Worked example: ionisation energy, band gap and electron affinity of films with (11-20) faces

The following table contains calculated values of ionisation energy, band gap and electron affinity for 14 films with (11-20) faces. The calculations were carried out in VASP 6.6.1 with PBE. A different method, PBEsol, had been used to relax the crystal structures before these calculations were made.

\begin{tabular}{lrrrrr}
\hline
crystal & crystal structure & film & ionisation energy (eV) & band gap (eV) & electron affinity (eV) \\
\hline
SrMg2Bi2(11-20) & P-3m1 & 9.6 Å & 4.005 & 0.69 & 3.32 \\
Zn2SeS(11-20) & R3m & 5.8 Å & 5.777 & 2.18 & 3.60 \\
Sn5Se4S(11-20) & R-3m & 4.2 Å & 4.764 & 1.20 & 3.57 \\
LiScTe2(11-20) & R3m & 6.9 Å & 5.219 & 1.08 & 4.14 \\
GaInAs2(11-20) & P3m1 & 10.3 Å & 4.973 & 0.96 & 4.01 \\
MgZn2O3(11-20) & P3m1 & 9.7 Å & 5.608 & 1.64 & 3.96 \\
LiGaS2(11-20) & P3m1 & 15.2 Å & 5.783 & 1.44 & 4.35 \\
InCuSe2(11-20) & P3m1 & 4.1 Å & 5.000 & 1.04 & 3.96 \\
AlInP2(11-20) & R3m & 4.0 Å & 5.713 & 2.02 & 3.69 \\
LiNbO3(11-20) & R3c & 7.7 Å & 7.148 & 2.86 & 4.29 \\
Mg2Zn2CdS5(11-20) & R3m & 7.9 Å & 6.090 & 2.55 & 3.54 \\
AgHF2(11-20) & R-3m & 9.3 Å & 5.773 & 1.79 & 3.98 \\
ZnHg4Se5(11-20) & R3m & 4.3 Å & 5.376 & 1.31 & 4.06 \\
Zn2Cd2Te3Se(11-20) & – & 9 Å, Se at the surface & 5.357 & 1.49 & 3.87 \\
\hline
\end{tabular}

The ionisation energy ranges from 4.005 eV for SrMg2Bi2(11-20) to 7.148 eV for LiNbO3(11-20). A higher ionisation energy mostly goes with a larger band gap in this table, but not in every case. An exception to this tendency is formed by LiGaS2(11-20) and AlInP2(11-20). The ionisation energy of LiGaS2(11-20) is higher (5.783 eV against 5.713 eV), yet its band gap (1.44 eV) is smaller than that of AlInP2(11-20) (2.02 eV). If only the 3 crystals that contain lithium are considered, a mean ionisation energy of 6.050 eV is obtained, compared with 5.312 eV for the remaining crystals.